### Results for films that contain cadmium: electron affinity and band gap

For 13 films that contain cadmium, the table gives the electron affinity and band gap, all calculated in GPAW at the PBE level. All geometries were relaxed with PBEsol first, and the values here were calculated on those.

| crystal | crystal structure | film | electron affinity (eV) | band gap (eV) |
|---|---|---|---|---|
| HgCdTe2(100) | Pmn2_1 | 9.2 Å | 3.95 | 1.266 |
| Cd2As2O7(110) | C2/m | 10.9 Å | 5.20 | 1.893 |
| Li2CdGe2Sn(11-20) | R3m | 4.5 Å | 3.46 | 0.213 |
| MgCdS2(110) | P4/mmm | 10.6 Å | 4.38 | 0.458 |
| Zn2CdHgS4(11-20) | P3m1 | 5.9 Å | 3.94 | 2.075 |
| ZnCdF4(100) | Cmmm | 13.9 Å | 5.87 | 2.484 |
| CdHgTeSe(11-20) | P3m1 | 4.5 Å | 3.40 | 1.965 |
| CdSiAs2(11-20) | R3m | 8.2 Å | 4.53 | 0.333 |
| Cd2Si2SbP3(11-20) | – | 8 Å, Sb at the surface | 4.36 | 0.420 |
| CdTe(110) | zinc blende | 9.2 Å | 3.70 | 1.548 |
| BeCdSeS(11-20) | R3m | 7.7 Å | 3.71 | 2.323 |
| In2CdSe4(101) | I-42m | 5.2 Å | 4.64 | 1.403 |
| CdSO4(100) | Pmn2_1 | 16.3 Å | 4.53 | 2.925 |

For this set, the band gap and the electron affinity look largely unrelated. At 5.87 eV, the electron affinity of ZnCdF4(100) is the largest electron affinity here. The smallest electron affinity is that of CdHgTeSe(11-20), at 3.40 eV. The 3 crystals that contain tellurium have a mean electron affinity of 3.68 eV, the others one of 4.46 eV.